The table below gives calculated volume per atom and density for 17 crystals of space group C2 that contain oxygen, obtained with PET-OMAD-S as implemented in UPET 0.3.1. Unlike the other columns, the mean atomic mass comes straight from the composition and involves no calculation of the crystal.

```
crystal,volume per atom (Å³),mean atomic mass (u),density (g/cm³)
TiSi2O6,14.892,22.2,2.48
SiGeO4,15.669,27.5,2.91
SnSiO4,18.096,35.1,3.22
WSi3O8,16.307,33.0,3.36
TiGe2O6,15.267,32.1,3.49
Si2SnO6,14.170,30.1,3.53
V2ZnO6,13.585,29.3,3.58
ZrHf2Si2SnO12,20.201,45.3,3.72
NaV2BiO7,15.047,40.5,4.47
Sb2AsPO10,13.143,36.4,4.60
LuYSi2O7,12.826,39.3,5.08
NaLiTaNbO6,12.938,40.0,5.13
Li2HfMoO6,12.050,38.4,5.30
LaYNb2O8,12.967,45.1,5.78
NaLiTa2Ge2O10,12.459,43.6,5.81
Nb2Pb3O8,15.777,72.0,7.57
Ta2Pb3O8,14.981,85.5,9.48
```

Ta2Pb3O8 has the highest density of all entries, at 9.48 g/cm³. At the other end is TiSi2O6, with 2.48 g/cm³. Crystals with a higher density generally also have a higher mean atomic mass, although the pattern is not without exceptions. The trend does not hold for Li2HfMoO6 and ZrHf2Si2SnO12. Although Li2HfMoO6 has the higher density of the two (5.30 g/cm³ versus 3.72 g/cm³), its mean atomic mass of 38.4 u is lower than that of ZrHf2Si2SnO12 (45.3 u). The volume per atom of ZrHf2Si2SnO12 is 20.201 Å³, compared with 12.050 Å³ for Li2HfMoO6. That difference outweighs the heavier atoms of ZrHf2Si2SnO12, which is why ZrHf2Si2SnO12 ends up the less dense of the two.